The table below collects the density, volume per atom, net spin moment per atom and formation energy for 7 crystals of space group C222, computed with r2SCAN in VASP 6.6.1.

| crystal | density (g/cm³) | volume per atom (Å³) | net moment per atom (μB) | formation energy (eV/atom) |
|---|---|---|---|---|
| Ti3VO8 | 3.943 | 11.3 | 0.1 | −3.17 |
| Ti2TaNbO8 | 5.526 | 12.5 | 0.1 | −3.10 |
| Hf2NbMoO8 | 6.876 | 13.6 | 0.2 | −3.14 |
| HfTa2VO8 | 7.623 | 13.1 | 0.2 | −3.16 |
| TiV3O8 | 4.149 | 11.0 | 0.2 | −2.79 |
| TaNbV2O8 | 5.724 | 12.2 | 0.3 | −2.86 |
| HfV3O8 | 5.519 | 11.5 | 0.2 | −2.89 |

Nothing in the table has a volume per atom above that of Hf2NbMoO8, 13.6 Å³, or below that of TiV3O8, 11.0 Å³. On the whole, density and volume per atom go up together, in the sense that crystals whose density is higher mostly have a larger volume per atom.

Not every pair fits. With 7.623 g/cm³, HfTa2VO8 has a higher density than Hf2NbMoO8 (6.876 g/cm³), and still its volume per atom of 13.1 Å³ is smaller than that of Hf2NbMoO8, 13.6 Å³. Here the relation is simple. Density equals mean atomic mass over volume per atom, and with u and Å³ the factor 1.6605 converts the result to g/cm³.